Let me start with what is in the table: 10 crystals that contain arsenic and their basal-plane lattice thermal conductivity at 300 K and Debye temperature, each value from an unnamed-code calculation with PBEsol.

| crystal | structure | basal-plane lattice thermal conductivity at 300 K (W/(m K)) | elastic Debye temperature (K) |
|---|---|---|---|
| CdPbAs2 | I-42d | 6 | 182.8 |
| CdSnAs2 | I-42d | 8 | 225.5 |
| GaIn6As7 | R3m | 15 | 244.8 |
| Ga4In2Sb3As3 | P3m1 | 15 | 253.9 |
| CdGeAs2 | I-42d | 7 | 258.2 |
| Ga2SbAs | P3m1 | 18 | 283.7 |
| CdSiAs2 | I-42d | 7 | 292.0 |
| AlGa2SbAs2 | P3m1 | 22 | 300.6 |
| GaAlAs2 | P3m1 | 35 | 348.6 |
| GaAlAs2 | P-4m2 | 38 | 353.1 |

Of all the crystals here, GaAlAs2 (P-4m2) gives the highest basal-plane lattice thermal conductivity at 300 K, 38 W/(m K), and CdPbAs2 the lowest basal-plane lattice thermal conductivity at 300 K, 6 W/(m K). Most of the time, the crystal with the higher basal-plane lattice thermal conductivity at 300 K is also the one with the higher Debye temperature.

One exception is GaIn6As7 against CdSiAs2: GaIn6As7 has the higher basal-plane lattice thermal conductivity at 300 K (15 W/(m K) against 7 W/(m K)), yet its Debye temperature is lower, 244.8 K against 292.0 K. There is no simple group trend here. Moving one element down its column of the periodic table, the basal-plane lattice thermal conductivity at 300 K changes direction along the way: CdSiAs2 7 W/(m K), CdGeAs2 7 W/(m K), CdSnAs2 8 W/(m K), CdPbAs2 6 W/(m K). Averaging the basal-plane lattice thermal conductivity at 300 K over the 3 crystals that contain aluminium gives 32 W/(m K). Over the others it gives 11 W/(m K).